Point defects in crystals that contain sulfur compared by maximum gap near the Fermi level, change in volume per atom and distance to the site's neighbours

All values in the table are calculated. They cover the maximum gap near the Fermi level, change in volume per atom and distance to the site's neighbours of 8 point defects in crystals that contain sulfur and come from HSE06+D3 runs in VASP 6.6.1.

```
crystal  crystal structure                      defect  max. gap near the Fermi level (eV)  change in volume (%)  mean distance to neighbours (Å)
P2S7                   P-1  Cl-doped, cell of 36 atoms                               1.957                  3.21                             2.62
SiS2             CdI2 type                    5.56% Se                               2.121                  1.01                             2.41
Sb2S3                 Pnma  Se-doped, cell of 40 atoms                               1.810                  0.77                             2.65
Sb2AsS2               C2/m  In-doped, cell of 30 atoms                               1.018                  0.75                             2.57
GaS                   R-3m                      25% Al                               2.382                 -0.16                             2.35
Bi2Te2S               R-3m  Si-doped, cell of 35 atoms                               0.454                 -1.10                             2.97
SnS2                P6_3mc                      25% Se                               1.134                 -1.59                             2.51
HgS                 P3_221                    8.33% Cd                               2.267                 -2.69                             2.49
```

Crystals with a larger distance to the site's neighbours tend to have a smaller maximum gap near the Fermi level. Compare Cl-doped P2S7 and SnS2 with 25% Se: 2.62 Å against 2.51 Å for the distance to the site's neighbours, but 1.957 eV against 1.134 eV for the maximum gap near the Fermi level, so the maximum gap near the Fermi level of Cl-doped P2S7 is larger despite its larger distance to the site's neighbours. Si-doped Bi2Te2S has the largest distance to the site's neighbours in the table (2.97 Å), and GaS with 25% Al the smallest distance to the site's neighbours (2.35 Å).